## Mean nearest-neighbour distance and surface energy of films that contain yttrium

Calculated values of mean nearest-neighbour distance and surface energy are given below for 8 films that contain yttrium. All were obtained with PET-OMAD-S using UPET.

```
crystal         crystal structure    film  mean nearest-neighbour distance (Å)  surface energy (J/m²)
Y2SeO2(11-20)               P-3m1   3.8 Å                                2.247                  1.010
Li3YBi2(10-10)              P-3m1  16.1 Å                                2.830                  0.849
YMgGa(10-10)                P-62m  18.5 Å                                2.847                  1.275
Y4HfN5(110)                  I4/m  16.0 Å                                2.278                  1.746
YSe(001)                rock salt  14.2 Å                                2.796                  0.488
YInN2(110)                 P4/mmm   7.1 Å                                2.321                  0.957
YTeF(11-20)                  R-3m   6.1 Å                                2.549                  0.549
LuYBiAs(11-20)                R3m   6.3 Å                                2.871                  1.083
```

No clear relation between the surface energy and the mean nearest-neighbour distance is apparent in this table.